Each row is one of 11 crystals of space group I4_1/amd that contain nitrogen, and the columns give its lattice parameter a, formation energy and density as calculated with LDA using VASP 6.6.1.

| crystal | a (Å) | formation energy (eV/atom) | density (g/cm³) |
|---|---|---|---|
| YInN2 | 4.794 | -1.054 | 7.28 |
| YGaN2 | 4.765 | -1.128 | 6.47 |
| YScN2 | 4.656 | -2.142 | 5.37 |
| YAlN2 | 4.648 | -1.581 | 5.20 |
| ScInN2 | 4.546 | -1.115 | 6.70 |
| ZrNbN2 | 4.445 | -1.803 | 8.04 |
| Ta2N | 4.354 | -1.113 | 16.27 |
| W2N | 4.236 | -0.378 | 17.91 |
| Mo2N | 4.197 | -0.580 | 9.80 |
| Ti2N | 4.077 | -1.623 | 5.04 |
| V2N | 3.942 | -1.156 | 6.29 |

The largest lattice parameter a in the table belongs to YInN2 (4.794 Å), the smallest to V2N (3.942 Å). There is no clear tendency between formation energy and lattice parameter a among these crystals.

A series in which one element moves down its group shows the lattice parameter a increasing at every step: YAlN2 4.648 Å, YGaN2 4.765 Å, YInN2 4.794 Å. Mean lattice parameter a: 4.716 Å for the 4 crystals that contain yttrium, 4.257 Å for all others.